## Comparing mean nearest-neighbour distance, density and minimum direct gap across crystals that contain copper

For 6 crystals that contain copper, we worked out the mean nearest-neighbour distance, density and minimum direct gap. The method was LDA, and the program was VASP. The table shows the values.

| crystal | structure | mean nearest-neighbour distance (Å) | density (g/cm³) | minimum direct gap (eV) |
|---|---|---|---|---|
| Cu2HgO4 | I4_1/amd | 1.880 | 7.89 | 0.73 |
| MgCu2SiSe3S | Cm | 2.262 | 4.61 | 1.06 |
| NbCuO3 | R-3c | 1.938 | 6.37 | 0.44 |
| AlInCu2SeS3 | P1 | 2.293 | 4.70 | 0.70 |
| CuInS2 | R-3m | 2.215 | 4.61 | 1.17 |
| NaTaNbCuO6 | R3 | 1.974 | 6.88 | 0.82 |

- In the table, the mean nearest-neighbour distance ranges from 1.880 Å for Cu2HgO4 to 2.293 Å for AlInCu2SeS3. So AlInCu2SeS3 has the largest mean nearest-neighbour distance and Cu2HgO4 the smallest mean nearest-neighbour distance.
- There is a trend in the table. Crystals with a larger mean nearest-neighbour distance tend to have a lower density.
- The trend does not hold for AlInCu2SeS3 and CuInS2. AlInCu2SeS3 has a mean nearest-neighbour distance of 2.293 Å and CuInS2 one of 2.215 Å. Still, the density of AlInCu2SeS3 is higher: 4.70 g/cm³ against 4.61 g/cm³.